Listed below are the effective electron mass, density and mean nearest-neighbour distance of 6 crystals that contain oxygen. All values were calculated at the optB86b-vdW+U level, with VASP 6.6.1 used throughout.

```
crystal,electron mass (mₑ),density (g/cm³),mean nearest-neighbour distance (Å)
SiSn6O8 (F-43m),0.5,5.229,1.957
BaSn2PbO6 (Pmm2),0.2,7.947,2.194
SiPb6O8 (F-43m),0.4,7.824,2.021
MgZnO2 (P-3m1),0.3,5.510,2.091
BaTiSnPbO6 (Pm),0.4,7.451,2.122
SiGe6O8 (F-43m),0.6,4.055,1.850
```

The extremes of the effective electron mass are given by SiGe6O8 with 0.6 mₑ at the upper end and by BaSn2PbO6 with 0.2 mₑ at the lower end. A larger mean nearest-neighbour distance is, in most cases, accompanied by a smaller effective electron mass. A departure from this tendency is seen for BaTiSnPbO6 and MgZnO2. Although the mean nearest-neighbour distance of BaTiSnPbO6 (2.122 Å) is larger than that of MgZnO2 (2.091 Å), its effective electron mass is larger, at 0.4 mₑ against 0.3 mₑ. Descending one group in the series SiGe6O8 0.6 mₑ, SiSn6O8 0.5 mₑ, SiPb6O8 0.4 mₑ, with all other elements unchanged, leads to a lower effective electron mass at each step. The mean effective electron mass is 0.5 mₑ for the 3 crystals that contain silicon and 0.3 mₑ for those that do not.